Summary of net spin moments per atom for crystals that contain tellurium

Using VASP 6.6.1 with HSE06, we calculated the net spin moments per atom of 6 crystals that contain tellurium. The table summarizes the values. The structures used here come from an earlier relaxation with rVV10. The mean atomic mass column follows from the chemical formula and does not depend on the calculations.

| crystal | structure | net moment per atom (μB) | mean atomic mass (u) |
|---|---|---|---|
| FeTe | P4/nmm | 1.454 | 92 |
| Cr2SiGeTe6 | R3 | 0.600 | 97 |
| CrSiTe3 | R-3 | 0.600 | 93 |
| V2Ge2Te5 | P-3m1 | 0.452 | 98 |
| ZnCoTe2 | P-4m2 | 0.000 | 95 |
| VSnTe4 | P2/m | 0.000 | 113 |

In most cases, a higher mean atomic mass goes together with a smaller net spin moment per atom. One exception: V2Ge2Te5 has a higher mean atomic mass than ZnCoTe2 (98 u against 95 u), while the net spin moment per atom of V2Ge2Te5 is larger (0.452 μB against 0.000 μB).